Notes on band gap, lattice parameter a and density of crystals of space group Fm-3m that contain oxygen

I ran r2SCAN+rVV10 calculations in the unnamed code for 9 crystals of space group Fm-3m that contain oxygen and collected their band gap, lattice parameter a and density in the table below. I did not calculate the mean atomic mass. It is fixed by the formula of each crystal.

\begin{tabular}{lrrrr}
\hline
crystal & band gap (eV) & a (Å) & mean atomic mass (u) & density (g/cm³) \\
\hline
La2AlFeO6 & 1.45 & 7.685 & 45.66 & 6.68 \\
Ba2ZrTiO6 & 2.83 & 8.167 & 50.97 & 6.21 \\
SrNb2PbO6 & 0.00 & 8.075 & 57.66 & 7.27 \\
Ba2TaAlO6 & 4.14 & 7.950 & 57.86 & 7.65 \\
Ba2ScTaO6 & 3.64 & 8.212 & 59.66 & 7.16 \\
Ba2TaFeO6 & 1.16 & 8.090 & 60.74 & 7.62 \\
Ba2TaGaO6 & 4.46 & 8.037 & 62.13 & 7.95 \\
Ba2TaInO6 & 4.82 & 8.278 & 66.64 & 7.80 \\
Ba2LaTaO6 & 4.06 & 8.669 & 69.05 & 7.04 \\
\hline
\end{tabular}

Sorting by mean atomic mass roughly sorts by lattice parameter a too, since higher mean atomic masses tend to come with larger lattice parameters a. I note Ba2TaGaO6 against Ba2ZrTiO6 as an exception: the mean atomic mass is 62.13 u vs. 50.97 u, so the mean atomic mass of Ba2TaGaO6 is higher, while its lattice parameter a, 8.037 Å, is smaller than the 8.167 Å I get for Ba2ZrTiO6.